Here are 11 films with (110) faces that contain tellurium, with their band gap, electron affinity and ionisation energy as calculated with PBE using VASP. These values rest on structures that had already been relaxed with a different method, PBEsol.

```
crystal,crystal structure,film,band gap (eV),electron affinity (eV),ionisation energy (eV)
SrZnTe2(110),–,"9 Å, Zn at the surface",0.20,5.470,5.7
SiTe2(110),I-42d,15.5 Å,0.94,4.460,5.4
Ge2Sb2Te5(110),P-1,10.1 Å,0.25,4.384,4.6
ZrGeTe4(110),Cmc2_1,11.5 Å,0.50,4.201,4.7
SrPbTe2(110),–,"9 Å, Pb at the surface",0.81,4.199,5.0
CaMgTe2(110),–,"9 Å, Mg at the surface",0.93,4.147,5.1
HgTe(110),zinc blende,6.9 Å,0.76,4.074,4.8
Pb5Te4Se(110),I4/mmm,12.8 Å,0.93,3.574,4.5
CdTe(110),zinc blende,4.6 Å,2.00,3.309,5.3
SrTe(110),rock salt,7.0 Å,1.00,2.759,3.8
BaSrTe2(110),–,"9 Å, Ba at the surface",1.53,2.370,3.9
```

Looking at electron affinity alone, SrZnTe2(110) leads with 5.470 eV, and BaSrTe2(110) trails with 2.370 eV. Where the band gap is larger, the electron affinity is mostly smaller. Not every pair fits. With a band gap of 0.94 eV, SiTe2(110) is ahead of HgTe(110) at 0.76 eV, but its electron affinity of 4.460 eV is larger than the 4.074 eV of HgTe(110).